Here I report calculated mean nearest-neighbour distance and density for 18 crystals of space group P4/m. All values come from PBEsol calculations carried out in VASP.

| crystal | mean nearest-neighbour distance (Å) | density (g/cm³) |
|---|---|---|
| Co4PdPt5 | 2.550 | 16.21 |
| Ta2Ga3 | 2.632 | 11.96 |
| In5Ni4Cu | 2.672 | 9.55 |
| Ni4CuSn5 | 2.692 | 9.09 |
| Mn5Co4Pd | 2.437 | 8.70 |
| Al5NiRh4 | 2.537 | 7.80 |
| HfTi5Sn4 | 2.749 | 7.69 |
| Sr2HfSnO6 | 2.168 | 7.05 |
| Sr4Ta2AlGaO12 | 2.085 | 6.88 |
| LaLuB4C4 | 1.763 | 6.42 |
| Sr4Zr3HfO12 | 2.179 | 6.04 |
| Sr2ZrSnO6 | 2.173 | 5.90 |
| Sr2TiSnO6 | 2.100 | 5.79 |
| Sr2ZrNbO6 | 2.146 | 5.68 |
| Li2VBiO6 | 1.990 | 5.49 |
| Li2TiWO6 | 1.987 | 5.38 |
| Na8PtIrO8 | 2.090 | 4.89 |
| Ga4In3AgS8 | 2.427 | 4.74 |

At the upper end of the density values lies Co4PdPt5 with 16.21 g/cm³. At the lower end lies Ga4In3AgS8 with 4.74 g/cm³. In general, the mean nearest-neighbour distance is larger where the density is higher, although the trend is not strict. An exception is found for LaLuB4C4 and Ga4In3AgS8: the density of LaLuB4C4 is higher (6.42 g/cm³ against 4.74 g/cm³), yet its mean nearest-neighbour distance is smaller (1.763 Å against 2.427 Å). The tendency fails as well for Co4PdPt5 against HfTi5Sn4: the density is higher for Co4PdPt5 (16.21 g/cm³ vs. 7.69 g/cm³), but the mean nearest-neighbour distance of Co4PdPt5 is smaller (2.550 Å vs. 2.749 Å). Along the series Sr2TiSnO6 5.79 g/cm³, Sr2ZrSnO6 5.90 g/cm³, Sr2HfSnO6 7.05 g/cm³, the density rises at every step. Averaged over the 9 crystals that contain oxygen, the density is 5.90 g/cm³. The remaining crystals average 9.13 g/cm³.

These calculations do not show whether all of these crystals can be made, and some of them exist only on paper.